The table below gives the band gap and effective electron mass of 7 crystals of space group F-43m, calculated with r2SCAN in VASP 6.6.1. For the structures themselves, I relied on an earlier relaxation with PBE. The mean atomic mass in the table is not a result of the calculations. It follows directly from the formula.

| crystal | band gap (eV) | electron mass (mₑ) | mean atomic mass (u) |
|---|---|---|---|
| SnSiO4 | 3.5 | 0.49 | 35 |
| HgSO4 | 2.0 | 0.45 | 49 |
| CsRbSnCl6 | 3.0 | 0.64 | 61 |
| BaCaLaAsO6 | 4.2 | 0.46 | 49 |
| ZrSiO4 | 5.4 | 0.66 | 31 |
| CsKAgSbCl6 | 1.7 | 0.37 | 61 |
| HfSiO4 | 5.3 | 0.64 | 45 |

- The largest band gap belongs to ZrSiO4 (5.4 eV), and the smallest band gap to CsKAgSbCl6 (1.7 eV).
- There is a general tendency for the effective electron mass to be larger where the band gap is larger.
- This does not hold for BaCaLaAsO6 and CsRbSnCl6. The band gap of BaCaLaAsO6 is larger, at 4.2 eV against 3.0 eV, but its effective electron mass is smaller, at 0.46 mₑ against 0.64 mₑ.
- Taking separately the 3 crystals that contain silicon, I find a mean band gap of 4.7 eV, compared with 2.7 eV for the other crystals.